# Results for vanadium vacancies: maximum gap near the Fermi level and defect formation energy

The table below lists the maximum gap near the Fermi level and defect formation energy of 6 vanadium vacancies, which I calculated with PBEsol in Quantum ESPRESSO.

| crystal | crystal structure | defect | max. gap near the Fermi level (eV) | defect formation energy (eV) |
|---|---|---|---|---|
| VCoNiSi3 | R3m | V vacancy, cell of 23 atoms | 0.24 | 2.535 |
| YVO4 | I4_1/amd | V vacancy, cell of 35 atoms | 1.11 | 12.348 |
| LiMgVO4 | Cmcm | V vacancy, cell of 27 atoms | 1.27 | 16.185 |
| Li3VO4 | Pmn2_1 | V vacancy, cell of 31 atoms | 1.49 | 12.892 |
| NbVO5 | Cc | V vacancy, cell of 27 atoms | 0.89 | 15.312 |
| K2V2MnO7 | P-42_1m | V vacancy, cell of 23 atoms | 0.56 | 10.057 |

If we sort the table by maximum gap near the Fermi level, the V vacancy in VCoNiSi3 comes at one end with 0.24 eV and the V vacancy in Li3VO4 at the other with 1.49 eV. Broadly, I see maximum gap near the Fermi level and defect formation energy rising and falling together here, in the sense that a larger maximum gap near the Fermi level tends to come with a higher defect formation energy. Not every pair fits. For the V vacancy in YVO4 and the V vacancy in NbVO5 the maximum gap near the Fermi level is 1.11 eV and 0.89 eV, the defect formation energy 12.348 eV and 15.312 eV, so the V vacancy in YVO4 has the lower defect formation energy in spite of its larger maximum gap near the Fermi level.